**Crystals that contain antimony compared by estimated Vickers hardness, elastic constant C11 and elastic constant C12**

Below are 6 crystals that contain antimony with their estimated Vickers hardness, elastic constant C11 and elastic constant C12, each calculated with PBE+D3(BJ) using VASP.

```
crystal     structure  estimated Vickers hardness (GPa)  C11 (GPa)  C12 (GPa)
Al3SbAs2        I-4m2                               5.4        121      26.96
Al2SbAs         P-4m2                               5.1        115      25.65
Al2SbAs          P3m1                               4.9        108      41.72
Al4Sb3As        P-43m                               4.8         86      44.04
GaSb      zinc blende                               4.5         77      35.86
InSb      zinc blende                               2.9         58      33.22
```

Every crystal holds the same rank in elastic constant C11 as in estimated Vickers hardness. The estimated Vickers hardness ranges from 2.9 GPa for InSb to 5.4 GPa for Al3SbAs2.